### Calculated values of ionisation energy, band gap and mean nearest-neighbour distance for films with (11-20) faces that contain sulfur

This brief records the ionisation energy, band gap and mean nearest-neighbour distance calculated for 11 films with (11-20) faces that contain sulfur. All values came from PBEsol calculations run in GPAW 26.7.0.

| crystal | crystal structure | film | ionisation energy (eV) | band gap (eV) | mean nearest-neighbour distance (Å) |
|---|---|---|---|---|---|
| LiGaS2(11-20) | P3m1 | 3.8 Å | 6.570 | 3.155 | 2.2332 |
| MgS2(11-20) | R-3m | 9.8 Å | 4.977 | 1.026 | 2.2349 |
| MgZnHgS3(11-20) | P3m1 | 4.0 Å | 6.350 | 2.755 | 2.2856 |
| Y2SO2(11-20) | P-3m1 | 5.6 Å | 4.200 | 2.062 | 2.2889 |
| Zn2TeS(11-20) | R3m | 8.1 Å | 5.495 | 1.862 | 2.3565 |
| ZnHgSeS(11-20) | R3m | 6.1 Å | 5.673 | 1.319 | 2.3579 |
| Ge2TeS(11-20) | R3m | 10.0 Å | 4.696 | 0.516 | 2.5085 |
| SnPbSeS(11-20) | P3m1 | 4.1 Å | 4.888 | 1.346 | 2.6794 |
| GeSn2Te2S(11-20) | P3m1 | 4.2 Å | 4.800 | 0.988 | 2.6801 |
| CsLuS2(11-20) | R-3m | 7.9 Å | 4.283 | 2.383 | 2.7790 |
| Rb2K3Bi5S10(11-20) | – | 10 Å, Rb at the surface | 4.164 | 1.192 | 2.8081 |

The ionisation energy was highest for LiGaS2(11-20), with 6.570 eV, and lowest for Rb2K3Bi5S10(11-20), with 4.164 eV. The ionisation energy mostly fell as the mean nearest-neighbour distance rose across the table. An exception appeared between SnPbSeS(11-20) and Y2SO2(11-20). The mean nearest-neighbour distance was 2.6794 Å for SnPbSeS(11-20) and 2.2889 Å for Y2SO2(11-20), but the ionisation energy was 4.888 eV and 4.200 eV, so the ionisation energy of SnPbSeS(11-20) was higher. ZnHgSeS(11-20) and MgS2(11-20) formed a further exception. ZnHgSeS(11-20) had the larger mean nearest-neighbour distance (2.3579 Å against 2.2349 Å), yet its ionisation energy was higher (5.673 eV against 4.977 eV). Averaged over the 3 crystals that contain zinc, the ionisation energy was 5.839 eV, against 4.822 eV for the rest.